For 10 crystals of space group Amm2 that contain beryllium, the band gap and lattice parameter a were calculated with PBE, using VASP 6.6.1, and the results are collected in the table.

| crystal | band gap (eV) | a (Å) |
|---|---|---|
| BeCd2 | 0.000 | 4.206 |
| Zn2Be | 0.000 | 4.043 |
| La2Be3As3P | 0.000 | 4.257 |
| Be3CdO4 | 2.250 | 2.823 |
| La2Be3As2P2 | 0.000 | 4.226 |
| MgBe3O4 | 5.258 | 2.831 |
| Be3HgO4 | 1.222 | 2.804 |
| ZnBe3O4 | 3.536 | 2.799 |
| BeHg2 | 0.000 | 3.985 |
| Be3CoO4 | 0.184 | 2.765 |

- Of all crystals in the table, La2Be3As3P has the largest lattice parameter a, at 4.257 Å, and Be3CoO4 the smallest, at 2.765 Å.
- The band gap and the lattice parameter a move mostly in opposite directions: a larger band gap usually goes with a smaller lattice parameter a.
- The tendency does not hold for MgBe3O4 compared with Be3CoO4. With 5.258 eV its band gap is larger than the 0.184 eV of Be3CoO4, while its lattice parameter a of 2.831 Å is larger than 2.765 Å.
- For the 5 crystals that contain oxygen, the lattice parameter a averages 2.804 Å. The others average 4.143 Å.